## Computed values for crystals that contain cobalt: maximum atomic spin moment and density of states near the Fermi level

Below are the maximum atomic spin moment and density of states near the Fermi level of 17 crystals that contain cobalt. None of these numbers comes from experiment. They were all calculated in SIESTA 5.4.2 at the AM05 level. All structures had already been relaxed with PBE. The calculations here used those structures.

| crystal | max. spin moment of an atom (μB) | DOS within 0.2 eV of the Fermi level (states/eV per atom) |
|---|---|---|
| CoPd3 (Cu3Au type) | 2.073 | 1.70 |
| CoRh (R-3m) | 1.830 | 1.53 |
| Co3Cu5 (P-6m2) | 1.650 | 1.34 |
| MnCoNi6 (Pmm2) | 3.161 | 1.23 |
| Fe2CoNi (P4/mmm) | 2.732 | 1.23 |
| FeCoPd2 (I-4m2) | 2.970 | 1.11 |
| FeCoNi2 (I-4m2) | 2.617 | 1.10 |
| Fe2CoNi (P2/m) | 2.609 | 1.01 |
| Co3W (P6_3/mmc) | 0.097 | 1.01 |
| FeCoPt2 (I-4m2) | 2.932 | 0.94 |
| FeCoPd (I4mm) | 2.895 | 0.88 |
| Fe2Co3Ag3 (P4mm) | 2.941 | 0.82 |
| Al2CoCu (R3m) | 0.965 | 0.80 |
| MnGaCo2 (Heusler) | 2.643 | 0.62 |
| Fe4Co (I4/mmm) | 2.628 | 0.60 |
| Al2CoCu (P4/mmm) | 0.230 | 0.51 |
| MnCo2Ge (Heusler) | 3.088 | 0.34 |

Now compare density of states near the Fermi level and maximum atomic spin moment. In this table there is no clear relation between them. Split the table in two. The 3 crystals that contain copper have a mean maximum atomic spin moment of 0.948 μB. The others have a mean of 2.515 μB.